**Lattice parameter a and density for a set of crystals of the Cu3Au type**

The table lists the lattice parameter a and density of 16 crystals of the Cu3Au type, calculated with EAM in LAMMPS. The mean atomic mass in the table is taken from the chemical formula, not from the calculations.

| crystal | a (Å) | density (g/cm³) | mean atomic mass (u) |
|---|---|---|---|
| TaW3 | 4.1258 | 17.319 | 183 |
| AlPb3 | 4.7837 | 9.838 | 162 |
| AgPd3 | 3.9296 | 11.689 | 107 |
| CoPd3 | 3.8223 | 11.246 | 95 |
| TiPd3 | 3.9772 | 9.690 | 92 |
| AlAg3 | 4.0707 | 8.631 | 88 |
| MgPd3 | 4.0008 | 8.909 | 86 |
| MgZr3 | 4.4826 | 5.494 | 74 |
| Al3Pb | 4.4164 | 5.555 | 72 |
| Co3Ag | 3.7220 | 9.168 | 71 |
| CoCu3 | 3.5974 | 8.902 | 62 |
| AlCu3 | 3.6324 | 7.540 | 54 |
| AlCo3 | 3.3966 | 8.636 | 51 |
| Ti3Al | 4.0892 | 4.143 | 43 |
| MgTi3 | 4.2388 | 3.661 | 42 |
| TiAl3 | 4.0504 | 3.219 | 32 |

The lattice parameter a ranges from 3.3966 Å for AlCo3 to 4.7837 Å for AlPb3. Sorting by the density does not bring the lattice parameter a into any recognizable order. Crystals that contain cobalt, 4 in number, average a lattice parameter a of 3.6346 Å. The rest average 4.1498 Å.